## Survey of mean nearest-neighbour distance and surface energy in films with (10-10) faces

We ran PET-OMat-S calculations in UPET for 20 films with (10-10) faces. The table gives the resulting mean nearest-neighbour distance and surface energy for each of them.

```json
[
  {"crystal": "Au(10-10)", "crystal structure": "hcp", "film": "20.2 Å", "mean nearest-neighbour distance (Å)": 2.8834, "surface energy (J/m²)": 0.64},
  {"crystal": "CuAuSb2(10-10)", "crystal structure": "P-3m1", "film": "11.1 Å", "mean nearest-neighbour distance (Å)": 2.6827, "surface energy (J/m²)": 0.34},
  {"crystal": "Na3P(10-10)", "crystal structure": "P6_3/mmc", "film": "4.3 Å", "mean nearest-neighbour distance (Å)": 2.6734, "surface energy (J/m²)": 0.40},
  {"crystal": "HfSi(10-10)", "crystal structure": "NiAs type", "film": "6.5 Å", "mean nearest-neighbour distance (Å)": 2.6679, "surface energy (J/m²)": 1.30},
  {"crystal": "Mg2PtSi(10-10)", "crystal structure": "P6_3/mmc", "film": "7.4 Å", "mean nearest-neighbour distance (Å)": 2.5728, "surface energy (J/m²)": 1.32},
  {"crystal": "Nb2Al3Cu(10-10)", "crystal structure": "P6_3/mmc", "film": "4.4 Å", "mean nearest-neighbour distance (Å)": 2.5576, "surface energy (J/m²)": 1.88},
  {"crystal": "TiSe(10-10)", "crystal structure": "NiAs type", "film": "11.6 Å", "mean nearest-neighbour distance (Å)": 2.5342, "surface energy (J/m²)": 0.65},
  {"crystal": "NiPt(10-10)", "crystal structure": "R-3m", "film": "3.9 Å", "mean nearest-neighbour distance (Å)": 2.4922, "surface energy (J/m²)": 1.94},
  {"crystal": "SrCu4As2(10-10)", "crystal structure": "R-3m", "film": "6.1 Å", "mean nearest-neighbour distance (Å)": 2.4882, "surface energy (J/m²)": 0.84},
  {"crystal": "CoAg(10-10)", "crystal structure": "R-3m", "film": "5.4 Å", "mean nearest-neighbour distance (Å)": 2.4807, "surface energy (J/m²)": 1.06},
  {"crystal": "TiCrS2(10-10)", "crystal structure": "P-3m1", "film": "11.7 Å", "mean nearest-neighbour distance (Å)": 2.4178, "surface energy (J/m²)": 0.61},
  {"crystal": "PdPtSi(10-10)", "crystal structure": "P-62m", "film": "5.6 Å", "mean nearest-neighbour distance (Å)": 2.4144, "surface energy (J/m²)": 1.52},
  {"crystal": "FeCo8Ni3(10-10)", "crystal structure": "P-31m", "film": "7.4 Å", "mean nearest-neighbour distance (Å)": 2.4009, "surface energy (J/m²)": 2.52},
  {"crystal": "Ta2AlC(10-10)", "crystal structure": "P6_3/mmc", "film": "13.3 Å", "mean nearest-neighbour distance (Å)": 2.3147, "surface energy (J/m²)": 2.85},
  {"crystal": "V2AlC(10-10)", "crystal structure": "P6_3/mmc", "film": "5.0 Å", "mean nearest-neighbour distance (Å)": 2.1513, "surface energy (J/m²)": 2.78},
  {"crystal": "Cr2AlC(10-10)", "crystal structure": "P6_3/mmc", "film": "9.7 Å", "mean nearest-neighbour distance (Å)": 2.1222, "surface energy (J/m²)": 2.66},
  {"crystal": "NbVC2(10-10)", "crystal structure": "R-3m", "film": "5.3 Å", "mean nearest-neighbour distance (Å)": 1.9800, "surface energy (J/m²)": 2.88},
  {"crystal": "VAlC2(10-10)", "crystal structure": "P6_3mc", "film": "8.6 Å", "mean nearest-neighbour distance (Å)": 1.9448, "surface energy (J/m²)": 1.66},
  {"crystal": "ScGaN2(10-10)", "crystal structure": "R-3m", "film": "4.5 Å", "mean nearest-neighbour distance (Å)": 1.9380, "surface energy (J/m²)": 1.93},
  {"crystal": "ReB2(10-10)", "crystal structure": "P6_3/mmc", "film": "5.0 Å", "mean nearest-neighbour distance (Å)": 1.8692, "surface energy (J/m²)": 2.96}
]
```

ReB2(10-10) stands out with the highest surface energy in the table (2.96 J/m²), and CuAuSb2(10-10) has the lowest surface energy (0.34 J/m²). As a rule, though not without exceptions, a crystal with a higher surface energy in this table has a smaller mean nearest-neighbour distance. An exception to this trend shows up with Mg2PtSi(10-10) and TiCrS2(10-10). Although Mg2PtSi(10-10) has the higher surface energy of the two (1.32 J/m² against 0.61 J/m²), its mean nearest-neighbour distance is larger, at 2.5728 Å against 2.4178 Å. Splitting the table helps here: crystals that contain carbon (5 of them) average 2.57 J/m² in surface energy, the remaining ones 1.33 J/m². Close in surface energy (1.94 J/m² and 1.93 J/m²), NiPt(10-10) and ScGaN2(10-10) still end up well apart in mean nearest-neighbour distance (2.4922 Å and 1.9380 Å).